## Effective hole mass and lattice parameter b of crystals of space group Fmm2 that contain tellurium

The following table gives calculated effective hole mass and lattice parameter b for 6 crystals of space group Fmm2 that contain tellurium. The calculations used r2SCAN and were carried out with the unnamed plane-wave code.

```
crystal         hole mass (mₑ)  b (Å)
Al6Ag2As3PTe4            0.681   8.23
Al6Ag2AsP3Te4            0.655   8.15
Mg2ZnHgTe2S2             0.296   8.66
Zn3CdTe2Se2              0.242   8.53
ZnCd3Te2Se2              0.230   8.87
Na4Ag3AuTe2Se2           0.187   8.76
```

Crystals with a larger lattice parameter b tend to have a smaller effective hole mass, although the relation is not strict. The tendency does not hold for Al6Ag2As3PTe4 and Al6Ag2AsP3Te4. Although the lattice parameter b of Al6Ag2As3PTe4 is larger (8.23 Å compared with 8.15 Å), its effective hole mass, 0.681 mₑ, is larger than that of Al6Ag2AsP3Te4, 0.655 mₑ.